### Calculated band gaps, crystals of space group Imm2

Calculations with LDA in FLEUR MaX-R8.1 gave the band gaps of 13 crystals of space group Imm2, which are listed in the table. All crystal structures came from an earlier relaxation with PBEsol. The mean atomic mass in the table was not a result of the calculations but followed from the formula.

```
crystal     mean atomic mass (u)  band gap (eV)
ZrHfV2Re2                    124          0.000
Cd3Te2Se                     112          0.321
In3As2N                       85          0.000
CoCuAg                        77          0.000
Zn3TeSeS                      72          0.935
NbSbCS                        65          0.000
HfMo4CN4                      63          0.000
B3Sb2As                       58          0.668
Al2InP3                       44          1.416
Sc2AlIn2N5                    42          1.409
MgZn2O3                       34          1.444
Sc2Al2InN5                    33          1.289
Al2BP3                        26          0.733
```

Where the mean atomic mass was higher, the band gap was mostly smaller. Al2InP3 and Al2BP3 did not fit this. The mean atomic mass of Al2InP3 was higher (44 u against 26 u), but its band gap, 1.416 eV, was larger than the 0.733 eV of Al2BP3.

Another exception was found for Cd3Te2Se, which had a higher mean atomic mass than NbSbCS (112 u and 65 u) but a band gap that was larger (0.321 eV and 0.000 eV). The mean band gap was 1.212 eV for the 4 crystals that contain aluminium and 0.374 eV for the rest.